Each of the 8 sheets that contain tantalum in the table was calculated with LDA using Quantum ESPRESSO 7.5, and the columns give their density of states near the Fermi level and work function. The geometries entering these calculations come from an earlier relaxation with PBE+D3(BJ).

| crystal | form | DOS within 0.2 eV of the Fermi level (states/eV per atom) | work function (eV) |
|---|---|---|---|
| TaVTe4 | single layer | 0.7 | 4.7 |
| TaS2 | turned 180°, S over S | 0.8 | 6.2 |
| TaSe2 | 5 layers | 0.6 | 5.0 |
| HfTaSe4 | single layer | 0.4 | 5.1 |
| TaNbSe2S2 | single layer | 0.5 | 5.2 |
| Ta2SiS2 | 2 layers | 0.4 | 5.3 |
| TaWTe4 | 2 layers | 0.5 | 5.1 |
| TaMoSe4 | single layer | 0.6 | 5.7 |

If the crystals are sorted by density of states near the Fermi level, their work function shows no clear pattern. The work function ranges from 4.7 eV for TaVTe4 to 6.2 eV for TaS2.